Exercise: minimum direct gap and electron affinity across sheets that contain selenium

Here 9 sheets that contain selenium are compared by their minimum direct gap and electron affinity, each value calculated with r2SCAN as implemented in GPAW 26.7.0. All geometries come from an earlier relaxation with PBE+D3(BJ).

<table>
<tr><th>crystal</th><th>form</th><th>minimum direct gap (eV)</th><th>electron affinity (eV)</th></tr>
<tr><td>GaSe</td><td>turned 180°, Se over a hollow</td><td>1.982</td><td>3.76</td></tr>
<tr><td>MoSe2</td><td>parallel, Se over Se</td><td>1.622</td><td>3.97</td></tr>
<tr><td>Al2SeS</td><td>2 layers</td><td>2.922</td><td>4.07</td></tr>
<tr><td>InSe</td><td>turned 180°, Se over In</td><td>1.505</td><td>4.48</td></tr>
<tr><td>PtSe2</td><td>2 layers</td><td>0.943</td><td>4.69</td></tr>
<tr><td>HfSe2</td><td>parallel, Se over a deeper Se</td><td>1.732</td><td>5.03</td></tr>
<tr><td>ZrSe2</td><td>4 layers</td><td>1.332</td><td>5.31</td></tr>
<tr><td>SnSe2</td><td>turned 180°, Se over Se</td><td>1.246</td><td>5.37</td></tr>
<tr><td>TiSeS</td><td>single layer</td><td>1.166</td><td>5.72</td></tr>
</table>

The minimum direct gap ranges from 0.943 eV for PtSe2 up to 2.922 eV for Al2SeS. If the rows are compared pairwise, the one with the larger minimum direct gap usually has the smaller electron affinity. Against the tendency, HfSe2 combines a larger minimum direct gap than InSe (1.732 eV against 1.505 eV) with an electron affinity that is larger (5.03 eV against 4.48 eV).